Here are 12 crystals that contain sulfur with their formation energy, density and effective electron mass. These values come from rev-vdW-DF2 calculations run in VASP 6.6.1.

```
crystal             formation energy (eV/atom)  density (g/cm³)  electron mass (mₑ)
Hg4Se3S (Pm)                             -0.12              8.3                0.29
WMo3Te3Se3S2 (Pm)                        -0.55              7.4                0.63
W2Mo2TeSe3S4 (Pm)                        -0.75              7.4                0.69
PtSnSe3S (C2/m)                          -0.39              7.1                0.63
Hf4SeS7 (P3m1)                           -1.68              6.2                0.60
Hf2SnS6 (C2/m)                           -1.29              5.5                0.59
Sn2SbS2I3 (Cmc2_1)                       -0.61              5.2                0.25
Ge4Se3S (Pc)                             -0.28              5.1                0.24
In4Sb4SeS3 (Cm)                          -0.34              5.0                0.50
Ge2Sn2AsS2Cl (Pm)                        -0.39              4.8                0.56
Sb2S3 (C2/m)                             -0.35              4.6                0.24
Ga3In5S8 (P3m1)                          -0.63              4.3                0.15
```

- Of all the entries, Ga3In5S8 has the lowest density (4.3 g/cm³), while Hg4Se3S has the highest (8.3 g/cm³).
- Effective electron mass and density broadly move in the same direction in this set: a larger effective electron mass tends to come with a higher density.
- For Hf4SeS7 and Hg4Se3S, the effective electron mass is 0.60 mₑ and 0.29 mₑ, and the density is 6.2 g/cm³ and 8.3 g/cm³. Here the crystal with the larger effective electron mass has the lower density, against the tendency.
- The mean density is 6.6 g/cm³ for the 7 crystals that contain selenium and 4.9 g/cm³ for all the others.

Bear in mind that some of these crystals exist only on paper, and calculations of this kind cannot tell whether all of them can be made.